## Crystals of space group P6/mmm that contain boron: Poisson's ratio, longitudinal speed of sound, volume per atom and basal-plane thermal expansion coefficient at 300 K

In this example we look at 6 crystals of space group P6/mmm that contain boron. For each of them the table gives the Poisson's ratio, longitudinal speed of sound, volume per atom and basal-plane thermal expansion coefficient at 300 K, all calculated with PBEsol using VASP.

| crystal | Poisson's ratio | longitudinal speed of sound (km/s) | volume per atom (Å³) | basal-plane thermal expansion coefficient at 300 K (×10⁻⁶/K) |
|---|---|---|---|---|
| TiB2 | 0.12 | 11.671 | 8.383 | 3.50 |
| VB2 | 0.17 | 11.075 | 7.676 | 3.42 |
| MgB2 | 0.18 | 10.931 | 9.480 | 5.68 |
| AlB2 | 0.23 | 10.853 | 8.467 | 5.73 |
| YB2 | 0.14 | 8.656 | 11.823 | 5.14 |
| LuB2 | 0.13 | 6.590 | 10.915 | 5.06 |

Reading down the column, we find that the volume per atom is largest for YB2, at 11.823 Å³, and smallest for VB2, at 7.676 Å³. The longitudinal speed of sound and the volume per atom generally move in opposite directions here: where the longitudinal speed of sound is higher, the volume per atom is usually smaller.

Not every pair follows the trend, however. TiB2 has a higher longitudinal speed of sound than VB2, with 11.671 km/s compared with 11.075 km/s, but its volume per atom of 8.383 Å³ is larger than the 7.676 Å³ of VB2. The longitudinal speed of sound of VB2 (11.075 km/s) is almost equal to that of MgB2 (10.931 km/s), and yet their values of volume per atom are clearly apart: 7.676 Å³ for VB2 and 9.480 Å³ for MgB2.